# Mean nearest-neighbour distance and surface energy in films with (010) faces that contain arsenic, calculated values

The table holds 15 films with (010) faces that contain arsenic. It lists their mean nearest-neighbour distance and surface energy. SevenNet 0.13.0 was used to compute these with SevenNet-l3i5.

| crystal | crystal structure | film | mean nearest-neighbour distance (Å) | surface energy (J/m²) |
|---|---|---|---|---|
| Ga3InAs2P2(010) | Cm | 10.0 Å | 2.4122 | 0.58 |
| Al2B2SbAs3(010) | Cm | 7.4 Å | 2.1967 | 0.56 |
| TaNbAsP(010) | Imm2 | 10.3 Å | 2.5258 | 2.18 |
| Ru2AsP(010) | Pmc2_1 | 19.4 Å | 2.2970 | 1.57 |
| Ga3SbAs2(010) | Imm2 | 12.5 Å | 2.5097 | 0.56 |
| Ga2In2SbAs3(010) | Cm | 10.6 Å | 2.5626 | 0.36 |
| FeAsS(010) | P2_1/c | 5.6 Å | 2.2512 | 1.01 |
| GaAl3As4(010) | Cm | 6.0 Å | 2.4537 | 0.62 |
| Al2In3As3P2(010) | Cm | 4.1 Å | 2.4409 | 0.50 |
| Al2Ga3As5(010) | Cm | 6.0 Å | 2.4610 | 0.63 |
| Ta2AsP(010) | Imm2 | 10.2 Å | 2.5252 | 2.11 |
| CoAs(010) | Pnma | 3.5 Å | 2.3241 | 0.65 |
| Sr3As4(010) | Fdd2 | 13.3 Å | 2.7878 | 0.43 |
| AlGa2As3(010) | Imm2 | 6.0 Å | 2.4663 | 0.57 |
| Nb2AsP(010) | Imm2 | 3.4 Å | 2.4387 | 1.66 |

- Of all crystals here, Sr3As4(010) has the largest mean nearest-neighbour distance. Its value is 2.7878 Å. The smallest mean nearest-neighbour distance is that of Al2B2SbAs3(010), at 2.1967 Å.
- No clear link between the mean nearest-neighbour distance and the surface energy appears in this table.
- TaNbAsP(010) has a mean nearest-neighbour distance of 2.5258 Å, and Ga3SbAs2(010) one of 2.5097 Å. These are nearly equal. The surface energy is 2.18 J/m² for TaNbAsP(010) but 0.56 J/m² for Ga3SbAs2(010).